**Point defects in crystals that contain silicon compared by maximum shift of a host atom, outward shift of the neighbours and defect formation energy**

We calculated the maximum shift of a host atom, outward shift of the neighbours and defect formation energy of 10 point defects in crystals that contain silicon with SevenNet-l3i5, using SevenNet, and list them in the table.

```
crystal    crystal structure                                                                 defect  max. shift of a host atom (Å)  mean outward shift of neighbours (Å)  defect formation energy (eV)
TiNbSi4                 Amm2                                    Ti-on-Nb antisite, cell of 30 atoms                           0.04                                 -0.02                        -0.244
RuSi               CsCl type                                           Si vacancy, cell of 31 atoms                           0.10                                  0.06                        -0.091
CoNiSi4                 R-3m                                           Co vacancy, cell of 23 atoms                           0.10                                 -0.06                         2.098
TaNb2SiC4               P3m1                                    Ta-on-Si antisite, cell of 32 atoms                           0.13                                  0.12                        -0.756
MgCuSi                 P-62m                                           Mg vacancy, cell of 26 atoms                           0.20                                 -0.03                         1.418
Si2Ge3Sn                Imm2                                    Si-on-Sn antisite, cell of 30 atoms                           0.21                                 -0.19                        -0.080
TiSi2                   Fddd    Si vacancy, −3% biaxial strain in the (010) plane, cell of 35 atoms                           0.21                                 -0.06                         1.632
Si                  I4_1/amd  Si vacancy, −0.8% biaxial strain in the (001) plane, cell of 31 atoms                           0.27                                 -0.27                         2.091
SiGe                    P2_1                             Si vacancy (site 1 of 8), cell of 31 atoms                           0.39                                 -0.26                         2.514
YTaSi2O8               I-4m2                             Si vacancy (site 2 of 2), cell of 35 atoms                           0.57                                 -0.26                        11.388
```

On the whole, the outward shift of the neighbours is smaller where the defect formation energy is higher, although the rule is not strict. One exception is the Co vacancy in CoNiSi4, which has a higher defect formation energy than the Si-on-Sn antisite in Si2Ge3Sn (2.098 eV against -0.080 eV) but a larger outward shift of the neighbours (-0.06 Å against -0.19 Å). All defects considered here are neutral, with energies given for atoms exchanged with the pure elements.